## Band gap, elastic constant C12 and minimum optical phonon frequency of crystals that contain zinc

Here we collect 10 crystals that contain zinc. For each, the band gap, elastic constant C12 and minimum optical phonon frequency were calculated with PBEsol, using the unnamed plane-wave code.

| crystal | structure | band gap (eV) | C12 (GPa) | min. optical phonon at Γ (cm⁻¹) |
|---|---|---|---|---|
| Zn5Cd2Se7 | R3m | 0.7 | 45.4 | 23.40 |
| Ac2ZnHg | Heusler | 0.0 | 39.0 | 64.74 |
| Zn5HgTe5S | P3m1 | 0.0 | 38.0 | 19.48 |
| Zn3Hg2SeS4 | R3m | 0.3 | 50.6 | 20.63 |
| ZnGaIn3CdO8 | R3m | 1.2 | 119.0 | 80.64 |
| Zn2AlInO5 | P6_3/mmc | 1.6 | 134.6 | 38.36 |
| Zn2Cd3Te3S2 | R3m | 0.0 | 36.8 | 21.40 |
| Mg2ZnCdO4 | P3m1 | 0.9 | 93.5 | 54.04 |
| Zn2CuPd | P4/mmm | 0.0 | 149.1 | 134.15 |
| CaMgZnO3 | P3m1 | 1.9 | 80.6 | 72.31 |

Among these crystals, Zn2CuPd has the highest elastic constant C12, at 149.1 GPa, and Zn2Cd3Te3S2 the lowest elastic constant C12, at 36.8 GPa. There is a general tendency for the minimum optical phonon frequency to be higher in crystals whose elastic constant C12 is higher.

Compare Zn2AlInO5 with CaMgZnO3. Although the elastic constant C12 of Zn2AlInO5 (134.6 GPa) is higher than that of CaMgZnO3 (80.6 GPa), the minimum optical phonon frequency of Zn2AlInO5 (38.36 cm⁻¹) is lower than that of CaMgZnO3 (72.31 cm⁻¹). The 3 crystals that contain sulfur have a mean elastic constant C12 of 41.8 GPa, while the others have a mean of 94.5 GPa.

These calculations are silent on whether the crystals can be made in practice. Several of them may exist only on paper.